### The volume per atom, minimum optical phonon frequency and maximum zone-centre phonon frequency without LO shift of crystals of space group P4/nmm

Listed below are 16 crystals of space group P4/nmm with their volume per atom, minimum optical phonon frequency and maximum zone-centre phonon frequency without LO shift, each worked out in VASP 6.6.1 with PBEsol.

| crystal | volume per atom (Å³) | min. optical phonon at Γ (cm⁻¹) | max. phonon at Γ, no LO shift (cm⁻¹) |
|---|---|---|---|
| KCdBi | 32.959 | 26.8 | 131 |
| KMgAs | 26.411 | 99.4 | 295 |
| PbIF | 26.108 | 40.8 | 266 |
| NaHgP | 22.045 | -46.2 | 264 |
| NaTiAs | 20.617 | 124.6 | 303 |
| SnClF | 18.979 | -44.3 | 283 |
| HfGeS | 16.862 | 92.2 | 306 |
| MoSbN | 16.616 | -137.1 | 589 |
| NiAg2Sn | 16.124 | 66.4 | 202 |
| TiAl | 16.099 | 105.0 | 280 |
| TiSiSe | 15.725 | 140.3 | 403 |
| SnSO | 15.620 | -69.9 | 599 |
| KLaHfO4 | 15.426 | 43.5 | 756 |
| TiSi | 14.762 | -92.9 | 284 |
| LaVBN | 13.787 | 98.8 | 1022 |
| Na2GaH4ClO4 | 12.054 | 70.3 | 3499 |

No crystal here goes above the volume per atom of KCdBi, which is 32.959 Å³, or below that of Na2GaH4ClO4, which is 12.054 Å³. The volume per atom and the maximum zone-centre phonon frequency without LO shift mostly pull in opposite directions here: a larger volume per atom usually comes with a lower maximum zone-centre phonon frequency without LO shift. Not every crystal fits, though. KMgAs has a larger volume per atom than NiAg2Sn (26.411 Å³ against 16.124 Å³), yet a higher maximum zone-centre phonon frequency without LO shift (295 cm⁻¹ against 202 cm⁻¹). Negative values in the phonon table are how imaginary frequencies are written here. When one appears, the structure is not stable in the form shown.